## Minimum direct gap, mean nearest-neighbour distance and electron affinity of sheets that contain hafnium

For 6 sheets that contain hafnium, the minimum direct gap, mean nearest-neighbour distance and electron affinity listed here come from calculations with LDA, carried out in Quantum ESPRESSO 7.5.

```
crystal                     form  minimum direct gap (eV)  mean nearest-neighbour distance (Å)  electron affinity (eV)
HfO2                single layer                      5.3                                2.077                   3.195
ZrHfN2Cl2           single layer                      2.3                                2.299                   4.693
ZrHfBr2N2           single layer                      2.2                                2.353                   4.594
ZrHfI2N2            single layer                      1.9                                2.427                   4.407
HfS2       turned 180°, S over S                      1.7                                2.505                   5.524
Hf2Se3S             single layer                      0.5                                2.588                   5.308
```

The two properties run strictly counter to each other: read the list by mean nearest-neighbour distance from the top, and it matches the list by minimum direct gap read from the bottom. HfO2 has the smallest mean nearest-neighbour distance in the table (2.077 Å), and Hf2Se3S the largest (2.588 Å).